# Computed change in volume per atom, distance to the site's neighbours and maximum gap near the Fermi level of aluminium-doped crystals

Listed below are 6 aluminium-doped crystals. For each, the change in volume per atom, distance to the site's neighbours and maximum gap near the Fermi level were calculated with LDA, using Quantum ESPRESSO.

| crystal | crystal structure | defect | change in volume (%) | mean distance to neighbours (Å) | max. gap near the Fermi level (eV) |
|---|---|---|---|---|---|
| Si3SnO8 | Cmmm | Al-doped, cell of 24 atoms | 1.749 | 1.888 | 3.7 |
| ZrSnO4 | Cmmm | Al-doped, cell of 24 atoms | -2.716 | 1.946 | 2.4 |
| GaN | Cmc2_1 | Al-doped, +1.2% biaxial strain in the (11-20) plane, cell of 32 atoms | -0.205 | 1.897 | 2.0 |
| Si2CO6 | C2 | Al-doped, cell of 36 atoms | 6.159 | 1.708 | 6.0 |
| Li2ZnCdP2 | R3m | Al-doped, +2% biaxial strain in the (0001) plane, cell of 24 atoms | -0.064 | 2.468 | 0.9 |
| GeO2 | P4_2/mnm | Al-doped, cell of 24 atoms | -0.245 | 1.881 | 2.3 |

In most cases, the crystal with the larger maximum gap near the Fermi level has the smaller distance to the site's neighbours. Some pairs break this pattern. Al-doped Si3SnO8 and Al-doped GeO2 form an exception. The maximum gap near the Fermi level of Al-doped Si3SnO8 is 3.7 eV, against 2.3 eV for Al-doped GeO2. The distance to the site's neighbours of Al-doped Si3SnO8 is 1.888 Å, which is larger than the 1.881 Å of Al-doped GeO2. The distance to the site's neighbours ranges from 1.708 Å for Al-doped Si2CO6 to 2.468 Å for Al-doped Li2ZnCdP2.